Here are 6 crystals of space group Pmn2_1 with their mean nearest-neighbour distance, Young's modulus, bulk modulus and maximum zone-centre phonon frequency without LO shift. Every value comes from a SevenNet-0+D3(BJ) calculation in SevenNet.

| crystal | mean nearest-neighbour distance (Å) | Young's modulus (GPa) | bulk modulus (GPa) | max. phonon at Γ, no LO shift (cm⁻¹) |
|---|---|---|---|---|
| ZrGeO4 | 1.96 | 238.98 | 205.05 | 788 |
| GePbO4 | 1.98 | 162.72 | 152.33 | 720 |
| MgZnSe2 | 2.48 | 50.02 | 54.70 | 282 |
| AlAuSe2 | 2.44 | 40.37 | 34.43 | 359 |
| BiSbS2I2 | 2.78 | 23.90 | 22.31 | 280 |
| Sb2SeSI2 | 2.77 | 20.99 | 20.75 | 266 |

Looking at mean nearest-neighbour distance, the range runs from 1.96 Å for ZrGeO4 up to 2.78 Å for BiSbS2I2. A higher maximum zone-centre phonon frequency without LO shift usually comes with a smaller mean nearest-neighbour distance here, with some exceptions. Take BiSbS2I2 and Sb2SeSI2: the maximum zone-centre phonon frequency without LO shift is higher for BiSbS2I2 (280 cm⁻¹ against 266 cm⁻¹), but the mean nearest-neighbour distance is larger (2.78 Å against 2.77 Å).